Calculated mean nearest-neighbour distance, density, formation energy and maximum zone-centre phonon frequency without LO shift across crystals that contain silicon

We run UPET with PET-MAD-S 1.6 on 7 crystals that contain silicon and report their calculated mean nearest-neighbour distance, density, formation energy and maximum zone-centre phonon frequency without LO shift in the table.

| crystal | structure | mean nearest-neighbour distance (Å) | density (g/cm³) | formation energy (eV/atom) | max. phonon at Γ, no LO shift (cm⁻¹) |
|---|---|---|---|---|---|
| Ta2SiC | Pmmn | 2.2448 | 12.1 | -0.44 | 718.56 |
| V5Si | Cmmm | 2.5474 | 5.9 | -0.27 | 380.13 |
| Ti2NbVSi4 | Pmmm | 2.5554 | 5.1 | -0.41 | 421.38 |
| Si5Ge4SnC2 | Cm | 2.1283 | 4.4 | 0.22 | 709.33 |
| Si4GeSnN8 | Pm | 1.7641 | 4.2 | -0.76 | 1049.50 |
| TiSi2 | Fddd | 2.5187 | 4.2 | -0.53 | 425.53 |
| Li3SiC2 | Imm2 | 1.8635 | 1.3 | 0.26 | 1882.40 |

A larger mean nearest-neighbour distance tends to go with a lower maximum zone-centre phonon frequency without LO shift in this set. One exception involves Ta2SiC and Si5Ge4SnC2. The mean nearest-neighbour distance of Ta2SiC is larger (2.2448 Å against 2.1283 Å), but its maximum zone-centre phonon frequency without LO shift is higher (718.56 cm⁻¹ against 709.33 cm⁻¹).